# Crystals that contain indium: transverse speed of sound, band gap and bulk modulus

Here we compare 10 crystals that contain indium. For each one the table gives the transverse speed of sound, band gap and bulk modulus. The values come from r2SCAN calculations in the unnamed plane-wave code.

```
crystal     structure  transverse speed of sound (km/s)  band gap (eV)  bulk modulus (GPa)
ZnAlInSe4         I-4                              2.17            2.1               40.26
In6Sb3AsP2       Pmm2                              2.19            0.0               52.16
In2Cu2Se3S         C2                              2.11            0.1               64.09
K2InAgCl6       Fm-3m                              1.83            1.5               31.59
Y3Sc2InN6        P3m1                              4.54            0.9              183.09
Y3Sc2InAs6       P3m1                              2.93            0.0               83.08
GaIn3P4            Pm                              2.87            1.1               71.65
MgGaInS4          R3m                              2.22            1.2               73.92
Sc3InN4         Pm-3m                              5.17            0.8              205.67
In6AsN5          P31m                              2.69            0.0              118.76
```

The bulk modulus ranges from 31.59 GPa for K2InAgCl6 to 205.67 GPa for Sc3InN4. The bulk modulus and the transverse speed of sound tend to rise together. A higher bulk modulus usually goes with a higher transverse speed of sound. An exception is In2Cu2Se3S against ZnAlInSe4. Its bulk modulus is higher (64.09 GPa against 40.26 GPa), yet its transverse speed of sound is lower (2.11 km/s against 2.17 km/s).